This table gives calculated values of the maximum shift of a host atom, defect formation energy and outward shift of the neighbours for 11 point defects in crystals that contain cobalt. All values come from PBE calculations run in VASP.

| crystal | crystal structure | defect | max. shift of a host atom (Å) | defect formation energy (eV) | mean outward shift of neighbours (Å) |
|---|---|---|---|---|---|
| FeCo | CsCl type | Co-on-Fe antisite, cell of 32 atoms | 0.0 | 0.5 | 0.018 |
| CoIr | R-3m | Co-on-Ir antisite, −1.5% biaxial strain in the (0001) plane, cell of 32 atoms | 0.0 | -0.3 | -0.029 |
| TaNbCo6 | P4/mmm | Co vacancy (next to 8 Co and 4 Nb), cell of 31 atoms | 0.1 | 2.0 | -0.015 |
| Co3O4 | Fd-3m | Co vacancy (4-fold site), cell of 27 atoms | 0.1 | 1.6 | 0.079 |
| CoNiSi4 | I4_1/amd | Co vacancy, cell of 23 atoms | 0.1 | 3.0 | -0.080 |
| NbCo2 | cubic Laves | Nb-on-Co antisite, cell of 24 atoms | 0.1 | 0.4 | 0.035 |
| Co4Si3Ge | R3 | Ge vacancy, cell of 31 atoms | 0.1 | 1.7 | -0.051 |
| ZnCo3Si5 | P3m1 | Co-on-Zn antisite, cell of 36 atoms | 0.1 | -0.1 | -0.059 |
| CoSi | P2_13 | Si-on-Co antisite, cell of 32 atoms | 0.1 | 4.8 | 0.022 |
| Mg2CoO4 | spinel | Co-on-Mg antisite, cell of 28 atoms | 0.2 | 2.4 | -0.149 |
| CoSbS | P2_13 | S-on-Co antisite, cell of 24 atoms | 0.3 | 2.2 | 0.231 |

Of all crystals in the table, the S-on-Co antisite in CoSbS has the largest outward shift of the neighbours (0.231 Å), and the Co-on-Mg antisite in Mg2CoO4 has the smallest outward shift of the neighbours (-0.149 Å). The outward shift of the neighbours and the defect formation energy vary here without any evident relation to each other.

We treat the defects as neutral and take the pure elements as the source and sink for the exchanged atoms.